Computed volume per atom, density of states near the Fermi level and formation energy for crystals of space group I4/mmm

Calculated with PBE+D3(BJ) in the unnamed code, the volume per atom, density of states near the Fermi level and formation energy of 6 crystals of space group I4/mmm are collected in the table below. Mean atomic masses in the table follow directly from the formulas and are not results of the calculations.

| crystal | mean atomic mass (u) | volume per atom (Å³) | DOS within 0.2 eV of the Fermi level (states/eV per atom) | formation energy (eV/atom) |
|---|---|---|---|---|
| CdBi2 | 177 | 27.89 | 0.57 | 0.0953 |
| PdBi2 | 175 | 24.05 | 0.40 | −0.2406 |
| ZnBi2 | 161 | 25.57 | 0.56 | 0.1384 |
| AlPd5I2 | 102 | 19.50 | 0.40 | −0.5021 |
| MoN | 55 | 11.43 | 0.46 | −0.1923 |
| Ca2CuBr2O2 | 48 | 18.07 | 0.13 | −2.0522 |

Where the volume per atom is larger, the mean atomic mass is usually higher too. An exception is ZnBi2 against PdBi2: ZnBi2 has the larger volume per atom of the two (25.57 Å³ against 24.05 Å³), yet its mean atomic mass of 161 u is lower than that of PdBi2 (175 u). Of all entries, CdBi2 shows the largest volume per atom and MoN the smallest, with 27.89 Å³ and 11.43 Å³ respectively.